# Table of maximum gap near the Fermi level and distance to the site's neighbours for point defects in crystals that contain molybdenum

The table lists 14 point defects in crystals that contain molybdenum with their maximum gap near the Fermi level and distance to the site's neighbours. Every value comes from my r2SCAN+D3(BJ) calculations in VASP 6.6.1.

```
crystal     crystal structure                      defect  max. gap near the Fermi level (eV)  mean distance to neighbours (Å)
WMo3Se4S4                 R3m  Sb-doped, cell of 24 atoms                                 0.5                            2.736
Mo2TeSeS2                P3m1  As-doped, cell of 24 atoms                                 0.3                            2.538
MoS2                      R3m                    5.56% As                                 0.8                            2.531
Mo2SeS3                P2_1/m  Cl-doped, cell of 24 atoms                                 0.6                            2.530
Mo2TeSe2S                P3m1  As-doped, cell of 24 atoms                                 0.4                            2.529
Mo2Se3S                  P3m1  Cl-doped, cell of 24 atoms                                 0.6                            2.527
Mo4Se7S                  P3m1   W-doped, cell of 36 atoms                                 0.7                            2.523
WMo3S8                   Pmm2  Se-doped, cell of 24 atoms                                 1.0                            2.519
WMoSeS3                  P3m1  Nb-doped, cell of 24 atoms                                 0.6                            2.445
Mo4Se5S3                 P3m1                     6.67% P                                 0.5                            2.418
W3MoS8                   Pmm2                     6.25% P                                 0.7                            2.407
Mo4TeSe4S3                 Pm   P-doped, cell of 24 atoms                                 0.3                            2.406
WMoS4                    Pmmn                    12.5% Al                                 0.6                            2.403
WMoSe2S2                   Pm                       25% P                                 0.3                            2.402
```

As far as I can tell, knowing the maximum gap near the Fermi level of a crystal in this set tells you little about its distance to the site's neighbours.